AM05 calculations in SIESTA 5.4.2 gave the electron affinity, surface energy, mean nearest-neighbour distance and minimum direct gap listed here for 7 films that contain cadmium.

```
crystal           crystal structure   film  electron affinity (eV)  surface energy (J/m²)  mean nearest-neighbour distance (Å)  minimum direct gap (eV)
Cd2SeS(100)                  Pmn2_1  4.3 Å                   3.477                   0.31                                 2.50                    2.293
Zn3Cd2S5(11-20)                 R3m  5.9 Å                   3.563                   0.44                                 2.34                    2.533
MgCd2HgSe4(010)                  Cm  6.4 Å                   3.969                   0.34                                 2.61                    1.700
HgCdTe2(11-20)                 P3m1  6.9 Å                   3.443                   0.21                                 2.78                    1.750
CdHgTeSe(11-20)                 R3m  4.5 Å                   3.479                   0.20                                 2.65                    1.804
ZnCd2SeS2(11-20)               P3m1  8.3 Å                   3.861                   0.40                                 2.42                    1.976
Cd3TeSeS(010)                    Cm  6.5 Å                   3.796                   0.32                                 2.58                    1.749
```

The minimum direct gap ranged from 1.700 eV for MgCd2HgSe4(010) to 2.533 eV for Zn3Cd2S5(11-20). Where the mean nearest-neighbour distance was larger, the minimum direct gap was mostly smaller. HgCdTe2(11-20) and MgCd2HgSe4(010) did not fit the tendency. HgCdTe2(11-20) had the larger mean nearest-neighbour distance, 2.78 Å against 2.61 Å, and still the larger minimum direct gap, 1.750 eV against 1.700 eV. A mean minimum direct gap of 2.138 eV was found for the 4 crystals that contain sulfur, and of 1.751 eV for the others.